Results for crystals that contain hafnium: density of states near the Fermi level and Fermi velocity

We calculated density of states near the Fermi level and Fermi velocity for 12 crystals that contain hafnium. The runs used LDA in FLEUR. Results are in the table. Before these calculations, the structures were relaxed with PBEsol. Mean atomic mass is included for reference. It is derived from the formula alone.

```
crystal,DOS within 0.2 eV of the Fermi level (states/eV per atom),mean Fermi velocity (×10⁵ m/s),mean atomic mass (u)
ZrHfC2 (R-3m),0.151,5.8,73.43
ZrHfSiC (P4/mmm),0.185,4.3,77.45
HfC2 (P6/mmm),0.280,8.8,67.50
HfTaCN (R3m),0.292,7.8,96.36
HfTiCN (R3m),0.300,6.6,63.09
HfN (rock salt),0.302,11.0,96.25
HfTiPC (P4/mmm),0.383,5.7,67.34
HfWC (P3m1),0.385,2.3,124.78
Hf2Ag (I4/mmm),0.429,4.7,154.95
HfTaSiC (R3m),0.571,4.5,99.88
HfPd2 (I4/mmm),0.621,4.3,130.44
ZrHf (WC type),0.932,3.0,134.86
```

The density of states near the Fermi level of ZrHf is the highest in the set (0.932 states/eV per atom). The density of states near the Fermi level of ZrHfC2 is the lowest (0.151 states/eV per atom). In most cases, a higher density of states near the Fermi level goes with a higher mean atomic mass. An exception: HfTiCN has a higher density of states near the Fermi level than ZrHfC2 (0.300 states/eV per atom, 0.151 states/eV per atom), but a lower mean atomic mass (63.09 u, 73.43 u). HfTiPC and ZrHfSiC are another exception. HfTiPC has the higher density of states near the Fermi level (0.383 states/eV per atom against 0.185 states/eV per atom), but its mean atomic mass is lower (67.34 u against 77.45 u). The 8 crystals that contain carbon have a mean density of states near the Fermi level of 0.318 states/eV per atom. The others average 0.571 states/eV per atom.

Caveat: a calculated result does not mean the crystal can be made. Some of these crystals exist only on paper.